Listed are 14 films that contain iron with their mean nearest-neighbour distance, surface energy and net spin moment per atom, all computed at the PBEsol level in Quantum ESPRESSO.

```
crystal	crystal structure	film	mean nearest-neighbour distance (Å)	surface energy (J/m²)	net moment per atom (μB)
MnFe6(100)	C2/m	8.7 Å	2.39	3.1	2.20
Be2Fe(10-10)	P6_3/mmc	7.2 Å	2.14	3.2	0.66
LiFe6Ge4(0001)	R-3m	19.1 Å	2.43	1.8	0.91
FeB(001)	Cmcm	4.4 Å	1.93	3.5	0.77
FeNi(11-20)	R-3m	3.7 Å	2.36	2.6	1.77
Fe2CoNi(001)	Cmcm	6.1 Å	2.38	2.4	2.01
Fe2CoPt(110)	Pmmm	8.5 Å	2.43	2.2	1.96
MnFe2Ni3(110)	Pmmm	8.1 Å	2.42	2.4	1.80
FeCo(110)	CsCl type	8.0 Å	2.38	2.7	2.25
CrFeNiCu(110)	P4mm	3.4 Å	2.34	2.5	0.82
ZnCrFeCo(110)	F-43m	4.1 Å	2.35	2.0	1.62
MnFeCo2(010)	Imm2	8.0 Å	2.38	2.6	2.32
Li2FeCoO4(010)	C2/m	5.6 Å	1.90	1.6	0.62
FeF2(001)	rutile	7.1 Å	1.94	0.5	1.33
```

The net spin moment per atom is largest for MnFeCo2(010) and smallest for Li2FeCoO4(010), at 2.32 μB and 0.62 μB. Where the mean nearest-neighbour distance is larger, the net spin moment per atom is mostly larger as well.

Against this, LiFe6Ge4(0001) has a larger mean nearest-neighbour distance than Fe2CoNi(001) (2.43 Å against 2.38 Å) but a smaller net spin moment per atom (0.91 μB against 2.01 μB). Averaged over the 3 crystals that contain manganese, the net spin moment per atom is 2.11 μB. Over the others it is 1.34 μB.